Crystals that contain rhodium and their calculated minimum optical phonon frequency, maximum zone-centre phonon frequency without LO shift, mean nearest-neighbour distance and density

Below are the minimum optical phonon frequency, maximum zone-centre phonon frequency without LO shift, mean nearest-neighbour distance and density of 13 crystals that contain rhodium. All values were calculated at the PBEsol level with the unnamed code.

```
crystal                min. optical phonon at Γ (cm⁻¹)  max. phonon at Γ, no LO shift (cm⁻¹)  mean nearest-neighbour distance (Å)  density (g/cm³)
ThAlRh (P-62m)                                      82                                320.57                                 2.78             10.0
TaRhWMo (F-43m)                                    112                                221.45                                 2.72             15.1
Zr3Al3PdRh2 (P-62m)                                113                                330.82                                 2.65              7.2
Ti2Al2Cu2PtRh (P-4m2)                               63                                333.14                                 2.61              8.6
AlCuRh2 (Pmm2)                                     112                                333.14                                 2.57              9.4
RhIrW6 (Pm-3)                                       85                                261.03                                 2.55             19.0
LaRhSi3 (I4mm)                                     130                                368.25                                 2.52              6.2
Al4Ni3Rh (P4/mmm)                                  130                                400.97                                 2.49              6.6
Al3CoRh (P3m1)                                     184                                384.06                                 2.45              5.6
Fe4Co3Rh (P4/mmm)                                  132                                301.52                                 2.45              9.1
RhAs2 (P2_1/c)                                      99                                299.20                                 2.43              8.2
LuRh3B2 (P6/mmm)                                    70                                625.70                                 2.33             11.0
ZnRh2O4 (spinel)                                   164                                600.50                                 2.01              7.3
```

Crystals with a higher density tend to have a lower minimum optical phonon frequency, although the trend is not strict. An exception is TaRhWMo: its density (15.1 g/cm³) is higher than that of Ti2Al2Cu2PtRh (8.6 g/cm³), yet its minimum optical phonon frequency (112 cm⁻¹) is higher than that of Ti2Al2Cu2PtRh (63 cm⁻¹). With densities of 7.2 g/cm³ and 7.3 g/cm³, Zr3Al3PdRh2 and ZnRh2O4 hardly differ in this respect, whereas their minimum optical phonon frequencies of 113 cm⁻¹ and 164 cm⁻¹ do. Of the crystals listed, RhIrW6 has the highest density, at 19.0 g/cm³, while Al3CoRh has the lowest, at 5.6 g/cm³.